For 11 crystals of two elements we compute the volume per atom and density with PBE+D4, using VASP, and collect the results in the table below. The column of mean atomic masses follows from the formulas and owes nothing to the calculations.

```
crystal    structure  volume per atom (Å³)  mean atomic mass (u)  density (g/cm³)
Al2O3          P-3m1                  11.4                  20.4              3.0
AlP      zinc blende                  20.2                  29.0              2.4
PbSe       CsCl type                  25.8                 143.1              9.2
PbS        rock salt                  26.1                 119.6              7.6
GaP      zinc blende                  20.1                  50.3              4.2
TaS2        P6_3/mmc                  19.0                  81.7              7.1
PbTe       rock salt                  33.7                 167.4              8.2
BP       zinc blende                  11.4                  20.9              3.0
InP      zinc blende                  25.6                  72.9              4.7
AlAs     zinc blende                  22.8                  51.0              3.7
CS2             Cmce                  25.3                  25.4              1.7
```

A higher mean atomic mass tends to go with a larger volume per atom in this table. Compare TaS2 with CS2. The mean atomic mass of TaS2 is higher (81.7 u against 25.4 u), while its volume per atom is smaller (19.0 Å³ against 25.3 Å³). In the series BP 11.4 Å³, AlP 20.2 Å³, GaP 20.1 Å³, InP 25.6 Å³, one element descends its group, and the volume per atom rises at some steps and falls at others. The mean volume per atom is 28.5 Å³ among the 3 crystals that contain lead and 19.5 Å³ among the others.